### A table of lattice parameter a, minimum direct gap and density for crystals of space group I4/mmm that contain nitrogen

Take 10 crystals of space group I4/mmm that contain nitrogen. Their lattice parameter a, minimum direct gap and density were worked out with PBE in GPAW, and that is what the table shows. Keep in mind that the mean atomic mass is fixed by the formula and isn't calculated.

```
crystal,a (Å),minimum direct gap (eV),density (g/cm³),mean atomic mass (u)
Sc2AlN3,3.122,0.441,4.14,26.49
Y2InN3,3.436,0.856,6.53,55.78
Y2GaN3,3.404,0.867,5.96,48.26
Mg2ZnN2,3.154,0.535,3.87,28.40
Li2CN2,3.728,3.729,1.48,10.78
Al2GaN3,2.940,3.134,5.10,27.62
Sc2InN3,3.228,0.598,5.70,41.13
Ga2InN3,3.146,1.128,7.48,49.38
Sc3InN4,4.553,0.740,5.36,38.21
Y2AlN3,3.383,0.724,5.20,41.14
```

Knowing the minimum direct gap of a crystal here doesn't tell you much about its lattice parameter a, since the two aren't related in any obvious way.